**Calculated densities of crystals of space group R3m that contain carbon**

The following table gathers 10 crystals of space group R3m that contain carbon, together with their densities as calculated at the PET-MAD-S 1.6 level in UPET. Keep in mind that the mean atomic mass needs no calculation at all: the formula alone determines it.

\begin{tabular}{lrr}
\hline
crystal & mean atomic mass (u) & density (g/cm³) \\
\hline
SrNb3C6 & 43.8 & 5.77 \\
TiTaC2 & 63.2 & 7.74 \\
HfC & 95.3 & 10.00 \\
Al4GeC2 & 29.2 & 3.47 \\
Al2TeC & 48.4 & 4.18 \\
SiPbC2 & 64.8 & 7.59 \\
ZrTiC & 50.4 & 5.43 \\
Si6PbC7 & 32.8 & 4.78 \\
TaSi4Ge4C & 59.6 & 5.13 \\
TiVWC2 & 61.3 & 9.19 \\
\hline
\end{tabular}

As for the density, the two ends of the range are marked by HfC with 10.00 g/cm³ and by Al4GeC2 with 3.47 g/cm³. If you plot the mean atomic mass against the density, most points follow a rising trend, so a higher density usually means a higher mean atomic mass. Not every pair follows the trend. Compare SrNb3C6 and TaSi4Ge4C: the density is 5.77 g/cm³ for SrNb3C6 and 5.13 g/cm³ for TaSi4Ge4C, while the mean atomic mass is 43.8 u and 59.6 u, so here the mean atomic mass is lower for the crystal whose density is higher. It may seem surprising that TaSi4Ge4C is less dense than SrNb3C6 while having heavier atoms. The explanation is the volume per atom, which is 19.290 Å³ for TaSi4Ge4C and only 12.621 Å³ for SrNb3C6. Density is mass over volume per atom, and the extra room more than makes up for the heavier atoms.